# A table of calculated electron affinity and ionisation energy for films that contain gold

We calculated the electron affinity and ionisation energy of 7 films that contain gold with r2SCAN, using the unnamed code, and collected the results in the table below. All calculations used structures previously relaxed with PBE.

```
crystal              crystal structure                     film  electron affinity (eV)  ionisation energy (eV)
YAuGe(11-20)                    P6_3mc                    8.9 Å                    3.79                    3.85
BaAu2PbO4(010)                    C2/m                    9.5 Å                    4.74                    4.83
AuGe2SbTe5(11-20)                 P3m1                    8.6 Å                    4.37                    4.83
K6Au6Ge3Te4Se8(010)                  –  10 Å, Te at the surface                    3.70                    5.25
K6Au6Ge3Se8S4(010)                   –   10 Å, S at the surface                    3.51                    5.34
K2Au2GeSe4(010)                   Fddd                   14.0 Å                    3.68                    5.40
Au4N3F3(100)                        C2                   13.4 Å                    5.84                    5.96
```

The largest electron affinity in the table was found for Au4N3F3(100), at 5.84 eV, and the smallest for K6Au6Ge3Se8S4(010), at 3.51 eV. Within this set of crystals, the ionisation energy showed no clear dependence on the electron affinity. Grouping the crystals showed a mean electron affinity of 3.63 eV for the 3 that contain potassium, against 4.69 eV for all others.